Overview of density of states near the Fermi level and net spin moment per atom for crystals of space group P2/m

This page gives calculated density of states near the Fermi level and net spin moment per atom for 9 crystals of space group P2/m. The calculations were done in SIESTA 5.4.2 at the LDA level. All geometries were relaxed with rev-vdW-DF2 beforehand.

| crystal | DOS within 0.2 eV of the Fermi level (states/eV per atom) | net moment per atom (μB) |
|---|---|---|
| NbFeSe2O2 | 0.63 | 0.5 |
| CrPtTe4 | 0.40 | 0.5 |
| CrPtSe4 | 0.44 | 0.4 |
| TaCrTe4 | 0.43 | 0.4 |
| CrPtS4 | 0.43 | 0.4 |
| CrAsSe4 | 0.50 | 0.3 |
| TaFeTe4 | 0.69 | 0.2 |
| NbFeTe4 | 0.69 | 0.2 |
| ReSnSe4 | 0.84 | 0.0 |

On the whole, the net spin moment per atom and the density of states near the Fermi level move in opposite directions: a larger net spin moment per atom tends to come with a lower density of states near the Fermi level. NbFeSe2O2 and TaCrTe4 do not follow this. The net spin moment per atom of NbFeSe2O2 is larger (0.5 μB versus 0.4 μB), but its density of states near the Fermi level of 0.63 states/eV per atom is higher than the 0.43 states/eV per atom of TaCrTe4.